# Calculated density, volume per atom and formation energy of crystals that contain copper

This table presents the density, volume per atom and formation energy of 9 crystals that contain copper. The values were computed with SevenNet-l3i5 using SevenNet 0.13.0. The mean atomic mass is not a result of the calculations but follows directly from the chemical formula.

```
crystal           mean atomic mass (u)  density (g/cm³)  volume per atom (Å³)  formation energy (eV/atom)
CuS (rock salt)                   47.8             5.40                 14.70                      -0.065
Cu4BiAs3S4 (Pm)                   68.0             5.40                 20.91                      -0.159
CdCu2GeTe4 (I-4)                 102.8             5.77                 29.58                      -0.185
RbTaCuN2 (P-4m2)                  71.6             6.48                 18.34                      -0.236
HfTiGaCuO6 (R3)                   45.6             6.88                 10.99                      -2.342
In4Cu (I4/mmm)                   104.6             7.29                 23.83                       0.043
Ni3Cu (I4/mmm)                    59.9             9.04                 11.00                       0.033
CuW (Cmme)                       123.7            14.57                 14.10                       0.224
CuAg2Ir9 (Pm)                    167.4            18.65                 14.91                       0.102
```

A higher mean atomic mass is usually accompanied by a higher formation energy in this table. Not every crystal fits. CdCu2GeTe4 has a higher mean atomic mass than Ni3Cu (102.8 u against 59.9 u), but a lower formation energy (-0.185 eV/atom against 0.033 eV/atom).

Similarly, whereas RbTaCuN2 has a higher mean atomic mass than CuS (71.6 u and 47.8 u respectively), the formation energy of RbTaCuN2 is lower than that of CuS, with values of -0.236 eV/atom and -0.065 eV/atom. At the upper end of the range of formation energies stands CuW with 0.224 eV/atom, and at the lower end HfTiGaCuO6 with -2.342 eV/atom.